### Computed density of states near the Fermi level and distance to the site's neighbours for tantalum-doped crystals

Using the unnamed code with r2SCAN, we computed the density of states near the Fermi level and distance to the site's neighbours of 14 tantalum-doped crystals, and the table reports the results.

```
crystal    crystal structure                                                               defect  DOS within 0.4 eV of the Fermi level (states/eV per atom)  mean distance to neighbours (Å)
V3Pt                   Pm-3n                                           Ta-doped, cell of 32 atoms                                                      1.145                             2.83
Ru                       hcp                                           Ta-doped, cell of 36 atoms                                                      0.791                             2.71
ScCu               CsCl type                                           Ta-doped, cell of 32 atoms                                                      0.725                             2.65
Zr5Si3              P6_3/mcm                                           Ta-doped, cell of 32 atoms                                                      0.481                             2.77
ZrWMo2Si4               Pmm2                                           Ta-doped, cell of 32 atoms                                                      0.457                             2.60
ZrPd7As2              I4/mmm                                           Ta-doped, cell of 50 atoms                                                      0.440                             2.79
TiAl2               I4_1/amd                                           Ta-doped, cell of 24 atoms                                                      0.428                             2.83
Cu                       fcc                                           Ta-doped, cell of 27 atoms                                                      0.422                             2.59
BaSi2              CdI2 type                                           Ta-doped, cell of 27 atoms                                                      0.399                             2.77
ZrHfN                 Pmn2_1                                           Ta-doped, cell of 24 atoms                                                      0.396                             2.20
NiSi2               fluorite                                           Ta-doped, cell of 24 atoms                                                      0.338                             2.52
NbMoN2                  P3m1                                           Ta-doped, cell of 32 atoms                                                      0.299                             2.24
Zr3NbC2N2               R-3m                                           Ta-doped, cell of 32 atoms                                                      0.298                             2.25
WB4                     Immm  Ta-doped, +1.5% biaxial strain in the (001) plane, cell of 30 atoms                                                      0.128                             2.31
```

A larger distance to the site's neighbours is mostly accompanied by a higher density of states near the Fermi level in this set, though not in every case. An example that departs from the trend is Ta-doped TiAl2. Its distance to the site's neighbours of 2.83 Å lies above the 2.71 Å of Ta-doped Ru, yet its density of states near the Fermi level is lower: 0.428 states/eV per atom against 0.791 states/eV per atom. Taking only the 3 crystals that contain nitrogen, the mean distance to the site's neighbours comes to 2.23 Å. Over all other entries it is 2.67 Å.